### Crystals of two elements and their calculated Fermi velocity and volume per atom

The table lists the Fermi velocity and volume per atom of 6 crystals of two elements, as calculated with r2SCAN in VASP. The column of mean atomic masses is taken from the formulas and does not stem from the calculations.

```
crystal  structure  mean atomic mass (u)  mean Fermi velocity (×10⁵ m/s)  volume per atom (Å³)
NiAg3       I4/mmm                 95.58                             6.2                  15.5
NiSi     rock salt                 43.39                             8.4                  13.0
TlSe      P6_3/mmc                141.68                             5.6                  33.4
BAs      NiAs type                 42.87                            11.8                  12.5
GaSb        P6/mmm                 95.74                            11.9                  24.1
Hf2Mo       I4/mmm                150.98                             3.6                  19.7
```

Crystals with a higher mean atomic mass tend to have a lower Fermi velocity. This tendency is not followed by GaSb and NiSi. Although GaSb has the higher mean atomic mass (95.74 u against 43.39 u), its Fermi velocity is higher (11.9 ×10⁵ m/s against 8.4 ×10⁵ m/s).